**Crystals that contain oxygen: volume per atom and minimum optical phonon frequency**

This table collects calculated volume per atom and minimum optical phonon frequency for 18 crystals that contain oxygen, obtained with MACE-MPA-0 in MACE 0.3.16. The mean atomic mass is taken from the formula, so it is not an output of the calculations.

```
crystal     structure  volume per atom (Å³)  mean atomic mass (u)  min. optical phonon at Γ (cm⁻¹)
TiCO4           F-43m                  16.5                  20.6                           −107.5
Al2GeO4        spinel                  11.2                  27.2                            126.5
CaZrAl2O6        Imm2                  10.3                  28.1                           −163.2
Na4RhO4          I4/m                  13.7                  28.8                            131.3
Sc2ZrCoO6       Fm-3m                  11.9                  33.6                           −341.2
Ca6SiGeO2        Imm2                  21.6                  37.3                            −41.2
Nb2O5            Cmmm                  14.5                  38.0                           −222.9
Na3TaNb2O9       Amm2                  13.0                  38.6                             55.9
Li2SiPbO4      P3_121                  12.1                  39.1                            −38.3
TiGe2SnO6      P4/mmm                  12.5                  40.8                           −248.9
ZrGe2SnO6       Fm-3m                  13.8                  45.1                           −261.8
Ca2AlAuO4      P4/mmm                  13.0                  46.0                           −181.7
WMoO6            Cmm2                  14.6                  47.0                             26.4
BeCd3O4            Cm                  13.9                  51.3                           −291.2
RbLiTa2O6         R32                  12.8                  55.0                           −202.7
Hf3NbO8         Pm-3m                  10.8                  63.0                           −228.7
ZrTi2Pb3O9       P4mm                  14.7                  63.5                             16.4
PbSbO2       P6_3/mmc                  19.1                  90.2                            −42.8
```

In this table, the minimum optical phonon frequency and the mean atomic mass show no clear relation. The minimum optical phonon frequency of Na4RhO4, 131.3 cm⁻¹, is the highest value in the table, and that of Sc2ZrCoO6, −341.2 cm⁻¹, is the lowest.

The table reports imaginary phonon frequencies with a minus sign. A structure with such a frequency is not stable in this form.